Crystals with the cubic perovskite structure: minimum optical phonon frequency, lattice parameter a and elastic constant C12

For 18 crystals with the cubic perovskite structure, the minimum optical phonon frequency, lattice parameter a and elastic constant C12 were calculated at the PET-OMat-S level in UPET 0.3.1. The results are tabulated below.

| crystal | min. optical phonon at Γ (cm⁻¹) | a (Å) | C12 (GPa) |
|---|---|---|---|
| RbCaF3 | 65.92 | 4.516 | 21.8 |
| ScFeTe3 | −166.68 | 5.118 | 39.9 |
| LuFeTe3 | −112.20 | 5.147 | 42.0 |
| YFeTe3 | −119.67 | 5.161 | 44.1 |
| SrCuH3 | 101.38 | 3.763 | 44.8 |
| PrFeS3 | −133.79 | 4.557 | 64.8 |
| NdFeS3 | −144.45 | 4.546 | 66.8 |
| SmAgO3 | −172.91 | 4.054 | 82.7 |
| PbZrO3 | −128.39 | 4.187 | 86.4 |
| HfPbO3 | −101.98 | 4.153 | 88.6 |
| SmAuO3 | −193.33 | 4.128 | 90.6 |
| SrTiO3 | −130.96 | 3.943 | 97.5 |
| YTiO3 | −136.23 | 3.895 | 102.6 |
| ScTiO3 | −210.46 | 3.850 | 112.3 |
| PbTiO3 | −191.01 | 3.971 | 116.2 |
| YVO3 | −174.05 | 3.890 | 121.9 |
| MgCoO3 | −228.90 | 3.690 | 132.3 |
| TiVO3 | −196.29 | 3.857 | 137.7 |

As a rule, where the elastic constant C12 was higher, the minimum optical phonon frequency was lower. HfPbO3 and ScFeTe3 went against this trend. HfPbO3 had the higher elastic constant C12 of the two (88.6 GPa against 39.9 GPa), yet its minimum optical phonon frequency was higher: −101.98 cm⁻¹ against −166.68 cm⁻¹. Negative entries in the phonon frequency table represented imaginary frequencies, which showed that the structure was not stable in this form.